Point defects in crystals that contain aluminium: density of states near the Fermi level and maximum atomic spin moment

Below are the density of states near the Fermi level and maximum atomic spin moment of 7 point defects in crystals that contain aluminium. They were calculated with PBE. The program was Quantum ESPRESSO 7.5. The structures used here were not relaxed with the same method. Their relaxation had been done with PBEsol.

```json
[
  {"crystal": "MnAlGe", "crystal structure": "P4/nmm", "defect": "25% Mg", "DOS within 0.4 eV of the Fermi level (states/eV per atom)": 0.488, "max. spin moment of an atom (μB)": 2.14},
  {"crystal": "Al4Co2NiIr", "crystal structure": "Pmmm", "defect": "25% Cu", "DOS within 0.4 eV of the Fermi level (states/eV per atom)": 0.455, "max. spin moment of an atom (μB)": 0.00},
  {"crystal": "AlCo", "crystal structure": "CsCl type", "defect": "25% Ni", "DOS within 0.4 eV of the Fermi level (states/eV per atom)": 0.516, "max. spin moment of an atom (μB)": 0.29},
  {"crystal": "MnAl4Ni3", "crystal structure": "P4/mmm", "defect": "25% Ge", "DOS within 0.4 eV of the Fermi level (states/eV per atom)": 0.490, "max. spin moment of an atom (μB)": 2.03},
  {"crystal": "Al3CoNiIr", "crystal structure": "P4mm", "defect": "16.7% Ge", "DOS within 0.4 eV of the Fermi level (states/eV per atom)": 0.424, "max. spin moment of an atom (μB)": 0.48},
  {"crystal": "Ti2Al3Co", "crystal structure": "P4mm", "defect": "16.7% Zn", "DOS within 0.4 eV of the Fermi level (states/eV per atom)": 0.727, "max. spin moment of an atom (μB)": 0.35},
  {"crystal": "Al2CoCu3", "crystal structure": "R-3m", "defect": "16.7% Pt", "DOS within 0.4 eV of the Fermi level (states/eV per atom)": 0.723, "max. spin moment of an atom (μB)": 0.88}
]
```

The density of states near the Fermi level does not follow the maximum atomic spin moment in any clear way here. No crystal in the table has a maximum atomic spin moment above that of MnAlGe with 25% Mg, which is 2.14 μB. None has a maximum atomic spin moment below that of Al4Co2NiIr with 25% Cu, which is 0.00 μB.